For 17 point defects in crystals that contain tungsten we calculated the defect formation energy and density of states near the Fermi level with PBE+D3(BJ), using VASP. The results are collected in the table below.

| crystal | crystal structure | defect | defect formation energy (eV) | DOS within 0.4 eV of the Fermi level (states/eV per atom) |
|---|---|---|---|---|
| VWSe4 | P-6m2 | V-on-W antisite, cell of 24 atoms | -0.217 | 0.42 |
| ZrWMo2S8 | Pmm2 | S-on-Mo antisite (site 2 of 2), cell of 24 atoms | 5.279 | 0.42 |
| TaWSe2S2 | P3m1 | W-on-Ta antisite, cell of 24 atoms | 0.663 | 0.29 |
| Nb2W2Se7S | P3m1 | Se vacancy (site 4 of 7), cell of 47 atoms | 2.509 | 0.34 |
| VWMo2Se8 | P-6m2 | Se vacancy (site 2 of 4), cell of 35 atoms | 1.741 | 0.21 |
| W3MoTe8 | Pm | Te vacancy (site 1 of 8), cell of 23 atoms | 2.506 | 0.36 |
| Ta2W2SeS7 | P3m1 | Se-on-S antisite (site 3 of 7), cell of 36 atoms | 0.608 | 0.32 |
| NbVW2S8 | P3m1 | S-on-W antisite (site 2 of 2), cell of 36 atoms | 5.452 | 0.38 |
| WMoTe4 | P2_1/m | H interstitial, cell of 25 atoms | 0.427 | 0.34 |
| NbW3SeS7 | Pm | S vacancy (site 1 of 7), cell of 23 atoms | 3.377 | 0.26 |
| NbWSe4 | P-6m2 | Nb vacancy, cell of 23 atoms | 4.266 | 0.28 |
| NbW2MoS8 | P-6m2 | S vacancy (site 2 of 4), cell of 35 atoms | 2.902 | 0.21 |
| TaWTeSe3 | P3m1 | Te interstitial, cell of 25 atoms | 2.913 | 0.29 |
| TaW2MoS8 | P3m1 | Ta interstitial, cell of 37 atoms | 2.335 | 0.33 |
| TaWS4 | P-6m2 | W-on-Ta antisite, cell of 24 atoms | 0.605 | 0.27 |
| WTe2 | Pmn2_1 | Te vacancy (site 3 of 4), cell of 23 atoms | 3.084 | 0.38 |
| NbWMo2S8 | P3m1 | W-on-Mo antisite (site 1 of 2), cell of 36 atoms | 0.156 | 0.19 |

No clear relationship between the defect formation energy and the density of states near the Fermi level is apparent in this table. The highest defect formation energy in the table is that of the S-on-W antisite in NbVW2S8 (5.452 eV), and the lowest is that of the V-on-W antisite in VWSe4 (-0.217 eV).

The energies given are for neutral defects, with the pure elements serving as the source and sink of atoms.